## Computed band gaps of selected crystals of space group C2

Calculations with PBE+D3(BJ) in VASP provide the band gaps of the 10 crystals of space group C2 compiled below. The calculations used structures previously relaxed with PBEsol. Mean atomic masses were determined from the formulas and are not computed results.

```
crystal      mean atomic mass (u)  band gap (eV)
Sn9Pb                      127.56            0.0
SiGeO4                      27.45            4.3
GeSnSe2S2                   68.90            1.6
CdHg2Te3                   149.40            0.5
Si3Ge3N8                    29.59            2.9
AlIn3Hg2Te8                128.10            0.7
Si3GeO8                     23.74            4.6
Al4N3F3                     20.69            3.0
SiO2                        20.03            5.7
Al3InHg2Te8                115.55            0.9
```

In most cases, the band gap is smaller where the mean atomic mass is higher. SiGeO4 and Al4N3F3 depart from this tendency. SiGeO4 has the higher mean atomic mass (27.45 u against 20.69 u), yet its band gap (4.3 eV) is larger than that of Al4N3F3 (3.0 eV).